The band gaps of crystals of three elements

For 12 crystals of three elements, the band gaps were calculated with HSE06@PBE using GPAW and are given below. All structures had been relaxed with PBEsol prior to these calculations. The mean atomic mass is not a calculated result but follows from the chemical formula.

```
crystal          structure  mean atomic mass (u)  band gap (eV)
KMgF3     cubic perovskite                 24.08            9.5
Mg3SeS2              I-4m2                 36.00            3.9
SiSn3O8               Pmmm                 42.68            3.0
CdGeO3                 R-3                 46.61            3.2
AlAgS2               I-42d                 49.74            3.1
K5NaSe3              P-62m                 50.60            2.0
ZrHfO4              Pca2_1                 55.62            6.1
Ga4AsP3               Amm2                 55.84            2.0
NbBiO4                Pnna                 60.98            4.5
ZrHf3O8               Amm2                 62.89            6.4
Li6MgI8              Fm-3m                 72.08            4.4
MgZn5Te6              Pmm2                 93.07            2.3
```

Knowing the mean atomic mass of a crystal in this table says little about its band gap. With similar mean atomic masses of 55.62 u and 55.84 u, ZrHfO4 and Ga4AsP3 still differ markedly in band gap: 6.1 eV against 2.0 eV.